The table below gathers 18 films with (11-20) faces and gives their band gap, surface energy and mean nearest-neighbour distance, all calculated with PBE in VASP.

```
crystal,crystal structure,film,band gap (eV),surface energy (J/m²),mean nearest-neighbour distance (Å)
PdTe(11-20),NiAs type,8.4 Å,0.0,0.44,2.71
SrAlCdSi2(11-20),P3m1,4.3 Å,0.0,0.71,2.65
In3SbAsN(11-20),P3m1,6.3 Å,0.3,0.26,2.45
CuSi2P3(11-20),P3m1,5.6 Å,0.0,0.46,2.23
B3SbP2(11-20),P3m1,5.1 Å,0.0,1.25,1.97
MnCuSe2(11-20),R-3m,7.4 Å,0.0,0.47,2.38
Al2BiAs(11-20),R3m,8.6 Å,0.7,0.40,2.55
ZnBeSe2(11-20),P3m1,5.8 Å,2.4,0.29,2.25
Ga2SbAs(11-20),P3m1,4.2 Å,1.5,0.33,2.49
CuAgBr2(11-20),P3m1,6.3 Å,1.6,-0.01,2.47
GaAlSb2(11-20),P3m1,11.0 Å,0.9,0.44,2.67
KGdSeO(11-20),R3m,5.8 Å,1.6,0.36,2.47
Zn3Cd2S5(11-20),R3m,6.0 Å,2.2,0.35,2.36
PdTeSe(11-20),P3m1,7.9 Å,0.0,0.59,2.59
HgZnTe2(11-20),R3m,6.8 Å,1.0,0.16,2.69
Cr2SbAs(11-20),P-6m2,7.6 Å,0.0,1.01,2.54
CdSiN2(11-20),R3m,9.5 Å,0.3,0.17,1.83
Ge4SnTe4S(11-20),R3m,8.4 Å,0.8,0.21,2.72
```

As a rule, crystals with a higher surface energy here have a smaller band gap, though the pattern is not without exceptions. The comparison between KGdSeO(11-20) and CdSiN2(11-20) breaks the pattern. The surface energy is 0.36 J/m² for KGdSeO(11-20) and 0.17 J/m² for CdSiN2(11-20), but the band gap of KGdSeO(11-20), 1.6 eV, is larger than the 0.3 eV found for CdSiN2(11-20). Also at odds with the trend are ZnBeSe2(11-20) and HgZnTe2(11-20). The surface energy of ZnBeSe2(11-20) is higher (0.29 J/m² against 0.16 J/m² for HgZnTe2(11-20)), and yet HgZnTe2(11-20) shows a band gap of 1.0 eV while that of ZnBeSe2(11-20) is 2.4 eV, so it is ZnBeSe2(11-20) whose band gap is larger. The surface energy spans a range from -0.01 J/m² for CuAgBr2(11-20) up to 1.25 J/m² for B3SbP2(11-20). The 5 crystals in the table that contain antimony have a mean surface energy of 0.66 J/m², compared with 0.35 J/m² for the rest.